Crystals that contain bromine: mean nearest-neighbour distance, Young's modulus, formation energy and transverse speed of sound

Using MACE with MACE-MPA-0+D3(BJ), the mean nearest-neighbour distance, Young's modulus, formation energy and transverse speed of sound were calculated for 8 crystals that contain bromine. The table shows the results.

| crystal | structure | mean nearest-neighbour distance (Å) | Young's modulus (GPa) | formation energy (eV/atom) | transverse speed of sound (km/s) |
|---|---|---|---|---|---|
| CsRbSnBr6 | F-43m | 2.90 | 17.0 | −1.56 | 1.250 |
| K2PtIBr3 | Amm2 | 2.75 | 18.4 | −1.30 | 1.302 |
| Cs2Sn2I3Br3 | Pmmm | 3.20 | 24.0 | −1.38 | 1.464 |
| Cs2Pb2BrCl5 | I4/mmm | 3.09 | 27.1 | −1.70 | 1.584 |
| CdBiBrO2 | P2_1/m | 2.30 | 49.4 | −1.36 | 1.614 |
| Ac4BrCl3O4 | I4mm | 2.71 | 83.9 | −3.34 | 2.030 |
| YBiSbBrO4 | I4/mmm | 2.33 | 114.2 | −2.28 | 2.506 |
| Hf4As2BrClO4 | P1 | 2.26 | 117.0 | −2.31 | 2.190 |

The transverse speed of sound ranges from 1.250 km/s for CsRbSnBr6 to 2.506 km/s for YBiSbBrO4. A higher transverse speed of sound mostly goes with a higher Young's modulus in this table. Against this tendency, YBiSbBrO4 has a higher transverse speed of sound than Hf4As2BrClO4 (2.506 km/s against 2.190 km/s) and still a lower Young's modulus (114.2 GPa against 117.0 GPa). The 4 crystals that contain oxygen have a mean transverse speed of sound of 2.085 km/s. For the others, the mean is 1.400 km/s.